Using G0W0@PBE calculations run in ABINIT, the band gaps were determined for 11 crystals of three elements. The results are shown below. The crystal structures were not relaxed with the method used for the properties but, in a preceding step, with PBEsol. The column for the mean atomic mass requires no calculation, as its values are determined by the chemical formula alone.

```
crystal          structure  mean atomic mass (u)  band gap (eV)
LiBF4                P-43m                 15.62           13.1
Li3ClO               Pm-3m                 14.45            7.2
KTlBr2               P-3m1                100.82            4.8
SrTiO3                 R3m                 36.70            3.5
TiGeO4               P-4m2                 30.75            3.1
Y2Se2S               P-6m2                 73.56            2.1
CaMg2As2             P-3m1                 47.71            2.0
BaPb2S3              P-3m1                107.98            1.8
ZrCoBi        half-Heusler                119.71            1.2
CsGeI3    cubic perovskite                117.25            0.8
MgHgSe2               P3m1                 95.71            0.7
```

The band gap ranges from 0.7 eV for MgHgSe2 to 13.1 eV for LiBF4. On the whole, the mean atomic mass runs against the band gap, with crystals of larger band gap mostly showing a lower mean atomic mass. The trend does not hold for every pair. For KTlBr2 the band gap is 4.8 eV, larger than the 2.0 eV of CaMg2As2, but the mean atomic mass of KTlBr2 is 100.82 u, which is higher than the 47.71 u found for CaMg2As2.